For 11 films that contain tantalum, the work function and surface energy were calculated with PBEsol in Quantum ESPRESSO. The results follow.

```
crystal	crystal structure	film	work function (eV)	surface energy (J/m²)
TaNb3O8(100)	Cmmm	6.9 Å	4.006	0.9
ScTaGa2As2(110)	F222	4.4 Å	4.167	0.9
TaAsP(100)	C2/m	11.9 Å	4.717	1.8
TiTa2C3(100)	C2/m	6.6 Å	3.608	1.9
TaNbC2(110)	P4/mmm	4.4 Å	3.438	1.9
Zr2Ta3(0001)	R-3m	4.9 Å	3.218	2.0
TaW2N3(10-10)	P-62m	12.9 Å	4.589	2.3
TaWN2(11-20)	P-6m2	5.8 Å	4.552	2.6
TaNb(100)	Cmmm	8.2 Å	3.711	2.7
TaNbP2(010)	Cm	5.0 Å	4.645	3.0
Ta2W(100)	Fmmm	8.1 Å	3.963	3.3
```

The data give no clear trend of surface energy with work function. The work function hardly separates TaNb3O8(100) (4.006 eV) from Ta2W(100) (3.963 eV). Their surface energies, 0.9 J/m² and 3.3 J/m², differ distinctly.